For 11 crystals of space group R3m, density, band gap and effective hole mass were computed at the GFN1-xTB level with tblite 0.8.0, as listed below.

\begin{tabular}{lrrr}
\hline
crystal & density (g/cm³) & band gap (eV) & hole mass (mₑ) \\
\hline
TiSi3C4 & 3.3 & 0.68 & 1.2 \\
GaB4N5 & 4.4 & 0.76 & 2.8 \\
GaB3P2N2 & 3.7 & 0.62 & 0.3 \\
GaB4P2N3 & 3.7 & 0.79 & 0.4 \\
B2PN & 3.1 & 1.30 & 0.3 \\
Si3GePbC5 & 5.6 & 1.59 & 1.4 \\
ZrSi4GeN8 & 4.8 & 1.58 & 1.0 \\
WS2 & 8.1 & 1.83 & 0.6 \\
Si8GeSnC10 & 3.8 & 2.04 & 1.3 \\
GeC & 5.7 & 3.02 & 0.5 \\
Ge4PbC5 & 7.0 & 1.80 & 0.8 \\
\hline
\end{tabular}

GeC has the largest band gap in the table, 3.02 eV, and GaB3P2N2 the smallest, 0.62 eV. Crystals with a higher density mostly have a larger band gap as well. The trend breaks for Si3GePbC5 and Si8GeSnC10. Although the density of Si3GePbC5 is higher, at 5.6 g/cm³ against 3.8 g/cm³, its band gap of 1.59 eV is smaller than the 2.04 eV of Si8GeSnC10. The density barely differs between Si3GePbC5 (5.6 g/cm³) and GeC (5.7 g/cm³). The band gap does: 1.59 eV against 3.02 eV.